Listed below are 10 point defects in crystals that contain oxygen with their maximum gap near the Fermi level and maximum atomic spin moment, as obtained from PBEsol calculations in Quantum ESPRESSO. All structures had been relaxed with PBE before these calculations.

```
crystal    crystal structure                                      defect  max. gap near the Fermi level (eV)  max. spin moment of an atom (μB)
SiO2                P4_12_12                Si vacancy, cell of 23 atoms                                3.97                               0.7
SrWO4               I4_1/amd                                       25% V                                3.74                               0.2
ZrO2                P4_2/nmc                  Bi-doped, cell of 24 atoms                                3.03                               0.1
Si2GeO6                   C2                                     16.7% N                                2.89                               0.5
Li5SbO5                 C2/m  Li vacancy (site 2 of 3), cell of 32 atoms                                2.84                               0.1
KBe2BO3F2                R32                  Si-doped, cell of 36 atoms                                2.52                               0.1
CaV2O6                  C2/m                                      25% Mo                                2.51                               0.2
Sr3Ti2O7              I4/mmm                Ti vacancy, cell of 23 atoms                                1.50                               0.6
MoBr2O2                    –                               25% Cl, sheet                                1.02                               0.3
NaNbO3                   R3c                                     16.7% N                                0.97                               0.6
```

A relation between maximum gap near the Fermi level and maximum atomic spin moment cannot be made out from these values. Of all entries, the Si vacancy in SiO2 has the largest maximum gap near the Fermi level, 3.97 eV, and NaNbO3 with 16.7% N the smallest maximum gap near the Fermi level, 0.97 eV. Although Si2GeO6 with 16.7% N and the Li vacancy in Li5SbO5 are close in maximum gap near the Fermi level, at 2.89 eV and 2.84 eV, they differ clearly in maximum atomic spin moment, at 0.5 μB and 0.1 μB.